## Mean nearest-neighbour distance, formation energy and band gap across crystals that contain chlorine

Below are 10 crystals that contain chlorine with their mean nearest-neighbour distance, formation energy and band gap, calculated with PBEsol using VASP. Unlike the other columns, the mean atomic mass needs no calculation. The formula gives it.

| crystal | structure | mean nearest-neighbour distance (Å) | mean atomic mass (u) | formation energy (eV/atom) | band gap (eV) |
|---|---|---|---|---|---|
| TiClF3 | cubic perovskite | 2.14 | 28.06 | -2.39 | 0.000 |
| LiVCl4 | I4_1md | 2.34 | 33.28 | -1.43 | 0.000 |
| BaSnCl2O2 | P4mm | 2.52 | 59.82 | -1.69 | 0.000 |
| K2PdBr3Cl | Amm2 | 2.62 | 65.68 | -1.32 | 1.194 |
| Cs4HfGeCl12 | R-3m | 2.65 | 67.12 | -1.79 | 2.581 |
| K2CdCl4 | I4/mmm | 2.70 | 47.49 | -1.60 | 3.222 |
| K3MoCl6 | Fm-3m | 2.73 | 42.59 | -1.52 | 1.323 |
| Cs2LiLuCl6 | Fm-3m | 2.78 | 66.04 | -2.18 | 5.173 |
| CsK2NaCl4 | Amm2 | 2.99 | 46.99 | -1.82 | 3.874 |
| Ba4P2ClF | C2/m | 3.14 | 83.21 | -1.81 | 0.965 |

- Ba4P2ClF has the largest mean nearest-neighbour distance in the table, at 3.14 Å. TiClF3 has the smallest mean nearest-neighbour distance, at 2.14 Å.
- There is a clear tendency here. Where the mean nearest-neighbour distance is larger, the band gap is usually larger too.
- The tendency does not hold for Ba4P2ClF and K2CdCl4. With 3.14 Å, Ba4P2ClF has a larger mean nearest-neighbour distance than K2CdCl4 (2.70 Å), while its band gap, 0.965 eV, is smaller than that of K2CdCl4 (3.222 eV).

With PBEsol, band gaps usually come out smaller than in measurements.